We calculated the density and volume per atom of 8 crystals of space group P3m1 with PBE, running the calculations in Quantum ESPRESSO. The table gathers the results. The mean atomic mass in the table is not a result of the calculations. It follows directly from the chemical formula.

```
crystal     mean atomic mass (u)  density (g/cm³)  volume per atom (Å³)
Al4GaInSb6                  85.3              4.6                 31.01
HfVN2                       64.4             10.4                 10.32
ZrHfTaO6                    60.7              9.3                 10.86
Al2SbP                      51.7              3.4                 25.17
SiGe                        50.4              3.8                 21.94
ScGa2InN4                   44.4              5.5                 13.52
Al2GaSbN4                   37.7              4.9                 12.78
Al2PN                       24.7              2.7                 15.27
```

In this table, volume per atom and density tend to pull against each other, with a larger volume per atom in most cases pairing with a lower density. The trend breaks for Al4GaInSb6 and Al2PN: Al4GaInSb6 has a larger volume per atom (31.01 Å³, against 15.27 Å³ for Al2PN), but the density of Al4GaInSb6 is higher, at 4.6 g/cm³ against 2.7 g/cm³. The atoms of Al4GaInSb6 are heavier on average than those of Al2PN, at 85.3 u against 24.7 u. That is why Al4GaInSb6 is denser, even though it has the larger volume per atom. A mean density of 3.9 g/cm³ for the 4 crystals that contain aluminium stands against 7.2 g/cm³ for all the others. Of all the crystals listed, HfVN2 has the highest density and Al2PN the lowest density, with 10.4 g/cm³ and 2.7 g/cm³.